Formation energies, crystals of three elements

Calculated formation energies of 20 crystals of three elements. Method rev-vdW-DF2, program Quantum ESPRESSO. Unlike the other columns, mean atomic mass follows directly from the formula.

| crystal | structure | mean atomic mass (u) | formation energy (eV/atom) |
|---|---|---|---|
| AlB2N3 | P6_3/mmc | 15.1 | 0.091 |
| InB7N8 | Amm2 | 18.9 | -0.819 |
| B2SbN3 | P-6m2 | 30.9 | 1.295 |
| Si2GeC | P-6m2 | 35.2 | 1.218 |
| ZnSnS2 | R3m | 62.1 | -0.560 |
| AlBSb2 | Pmma | 70.3 | 0.693 |
| ZnPbS2 | P-6m2 | 84.2 | -0.499 |
| ZnSnSe2 | R3m | 85.5 | -0.443 |
| AlIn3Se4 | P1 | 85.9 | -0.559 |
| CdTe2C | R3m | 94.9 | 0.787 |
| Sb2TeSe2 | R-3m | 105.8 | -0.184 |
| Hf3Se5S | P31m | 106.9 | -1.428 |
| GaInTe2 | I4/mcm | 109.9 | -0.293 |
| Sn2TeSe | P4/mmm | 111.0 | -0.375 |
| PdPtSe2 | R3m | 114.9 | -0.224 |
| Ba2Bi2Se5 | P-3m1 | 120.8 | -1.103 |
| W4Te7S | Pm | 138.4 | -0.146 |
| CdPbTe2 | P-3m1 | 143.7 | -0.230 |
| Ta4PI | P4mm | 146.9 | -0.223 |
| Pb2Bi2Te5 | R3m | 163.4 | -0.257 |

Formation energy and mean atomic mass show no clear relation in this table. B2SbN3 tops the table in formation energy with 1.295 eV/atom, and Hf3Se5S comes last with -1.428 eV/atom. Mean formation energy: 0.601 eV/atom for the 3 crystals that contain antimony, -0.298 eV/atom for the rest.